# Computed mean nearest-neighbour distance, band gap, minimum optical phonon frequency and formation energy for crystals that contain sulfur

For 16 crystals that contain sulfur, the mean nearest-neighbour distance, band gap, minimum optical phonon frequency and formation energy were calculated with r2SCAN, using the unnamed code. The results are given in the following table.

\begin{tabular}{lrrrrr}
\hline
crystal & structure & mean nearest-neighbour distance (Å) & band gap (eV) & min. optical phonon at Γ (cm⁻¹) & formation energy (eV/atom) \\
\hline
AlGaS5 & I-4 & 2.31 & 2.3 & -69.94 & -0.593 \\
Ba2H3S6N & P-62m & 1.78 & 0.8 & -47.67 & -0.760 \\
YCuS2 & Pnma & 2.38 & 1.3 & 30.92 & -1.568 \\
LaLuS3 & Pnma & 2.69 & 2.6 & 37.78 & -2.474 \\
ZnAg2SiSe2S2 & C2 & 2.30 & 1.2 & 43.50 & -0.517 \\
SnS2 & Pbcn & 2.53 & 0.0 & 51.43 & -0.342 \\
Zn3CdS4 & Pmm2 & 2.36 & 2.2 & 57.80 & -0.942 \\
Ba2HfSe2S2 & I4/mmm & 2.76 & 1.0 & 59.85 & -2.214 \\
KBiS2 & R-3m & 2.94 & 1.8 & 61.10 & -0.950 \\
MgZnS2 & Pmc2\_1 & 2.36 & 3.3 & 67.60 & -1.321 \\
Cu2SiS3 & Cmc2\_1 & 2.17 & 1.5 & 68.89 & -0.568 \\
Zn4SeS3 & Pmm2 & 2.35 & 2.3 & 69.97 & -0.954 \\
Na3PSe2S2 & Fmm2 & 2.39 & 2.0 & 71.31 & -0.994 \\
Lu3ScS4 & Pm-3m & 2.67 & 0.0 & 71.52 & -2.113 \\
Al2Cu2SeS3 & C2 & 2.29 & 2.0 & 75.18 & -0.927 \\
Na2AlGaS4 & I-4 & 2.39 & 3.8 & 95.48 & -1.297 \\
\hline
\end{tabular}

Of the crystals in the table, Na2AlGaS4 had the highest minimum optical phonon frequency, at 95.48 cm⁻¹, and AlGaS5 the lowest, at −69.94 cm⁻¹. The minimum optical phonon frequency did not follow the band gap in any recognizable way among these crystals.

The phonon frequencies were listed in the table, with imaginary frequencies given as negative numbers. Any such frequency meant that the structure was not stable as given. Calculations of this kind did not establish whether all of these crystals could be made, and some of them existed only on paper.